Listed below are 16 crystals that contain barium. For each, the elastic constant C11 and elastic constant C13 were obtained by calculation with WC in SIESTA 5.4.2. The calculations do not show which of these crystals can actually be prepared. Some have been described only theoretically.

```
crystal,C11 (GPa),C13 (GPa)
BaCu2Se2 (I4/mmm),116,47.48
BaCa2PbS (P4/mmm),86,7.51
BaAgBi (P6_3/mmc),101,21.56
BaPbF6 (R-3m),85,31.30
Ba2ZrPbO6 (P4/mmm),243,68.94
BaO (NiAs type),123,39.01
BaAu2Se2 (I4/mmm),99,56.26
Ba3AgN (P6_3/mmc),32,6.62
BaAg2Se2 (I4/mmm),97,41.82
Ba2CaB2O6 (R-3m),169,57.75
BaCa2PbSe (P4/mmm),81,5.94
BaLi2Se2 (I4/mmm),92,24.52
BaAu2O2 (I4_1/amd),103,71.48
BaTiTe3 (P6_3/mmc),61,25.67
BaPbH6 (R-3m),69,6.41
BaLi2O2 (I4_1/amd),108,50.09
```

- The elastic constant C11 and the elastic constant C13 tend to rise together across the table.
- Of BaO and BaAu2Se2, it is BaO that has the higher elastic constant C11 (123 GPa, against 99 GPa for BaAu2Se2). Its elastic constant C13, however, is lower: 39.01 GPa against 56.26 GPa.
- The 5 crystals that contain oxygen have a mean elastic constant C13 of 57.45 GPa. For the remaining crystals the mean is 25.01 GPa.